### Crystals of space group P4mm: calculated volume per atom and density

Below are 18 crystals of space group P4mm. Their volume per atom and density come from PBE calculations carried out in VASP. Only the mean atomic mass is taken from the formula. The other values are calculated.

| crystal | volume per atom (Å³) | mean atomic mass (u) | density (g/cm³) |
|---|---|---|---|
| Be3S5 | 22.40 | 23.4 | 1.74 |
| Al2Cl | 24.98 | 29.8 | 1.98 |
| C | 8.76 | 12.0 | 2.28 |
| Si3C4 | 10.52 | 18.9 | 2.98 |
| ZnBe2SO3 | 12.06 | 23.4 | 3.21 |
| Na3TlC | 28.64 | 57.1 | 3.31 |
| KZnI3 | 43.11 | 97.0 | 3.74 |
| Mg3Te2O | 23.46 | 57.4 | 4.06 |
| CsI | 50.78 | 129.9 | 4.25 |
| MgZn2TeSe2 | 28.33 | 73.4 | 4.30 |
| ScSiTe3 | 32.73 | 91.2 | 4.62 |
| LiTbBr3 | 28.90 | 81.1 | 4.66 |
| Al3Bi2O | 25.09 | 85.8 | 5.68 |
| GaIn2As3 | 23.28 | 87.4 | 6.23 |
| InSb2As3 | 24.92 | 97.2 | 6.48 |
| HfV2N3 | 11.69 | 53.7 | 7.63 |
| TiHg3Sb2 | 27.52 | 148.9 | 8.98 |
| CePt3B | 16.48 | 147.2 | 14.84 |

Of all entries, CePt3B has the highest density (14.84 g/cm³) and Be3S5 has the lowest (1.74 g/cm³). Comparing any two crystals, the one with the higher density usually has the higher mean atomic mass too. For HfV2N3 and KZnI3, the density is 7.63 g/cm³ and 3.74 g/cm³, and the mean atomic mass is 53.7 u and 97.0 u. Here the crystal with the higher density has the lower mean atomic mass, against the tendency. Although the atoms of KZnI3 are heavier, it is the less dense of the two. Its atoms take up more room: the volume per atom is 43.11 Å³, against 11.69 Å³ for HfV2N3. Density is mean atomic mass over volume per atom, so the volume difference outweighs the mass difference. With densities of 4.25 g/cm³ and 4.30 g/cm³, CsI and MgZn2TeSe2 are almost equal in this respect. Their mean atomic masses, 129.9 u and 73.4 u, are not.